## Band gap on the k-point mesh and maximum atomic spin moment of crystals of four elements

The values in this table are band gap on the k-point mesh and maximum atomic spin moment for 11 crystals of four elements, calculated in VASP 6.6.1 at the r2SCAN level. For the structures themselves, a relaxation with PBE+U was done first, and these calculations start from it. Gaps under 0.1 eV are given as zero.

| crystal | structure | gap on the k-point mesh (eV) | max. spin moment of an atom (μB) |
|---|---|---|---|
| Rb2NaVO4 | P2_1/m | 4.11 | 0.00 |
| NaSrV2O6 | P4/mmm | 0.00 | 0.56 |
| Ca2CrCdO5 | Cc | 0.00 | 1.99 |
| LaCr3CuO8 | P3m1 | 0.00 | 2.48 |
| Na2CoSi2O6 | Fdd2 | 2.29 | 2.65 |
| CsNbCo2O6 | Pmn2_1 | 1.43 | 2.79 |
| RbCrTl2F6 | Fm-3m | 2.84 | 2.87 |
| NaHfCrO4 | Pmc2_1 | 2.30 | 2.91 |
| Na3LiMn2O6 | P-31m | 2.05 | 2.92 |
| V2MnPb3O9 | Cmcm | 1.30 | 4.44 |
| Ba3MnPtO6 | R-3c | 2.01 | 4.49 |

Comparing the band gap on the k-point mesh with the maximum atomic spin moment across the table, no obvious trend shows up.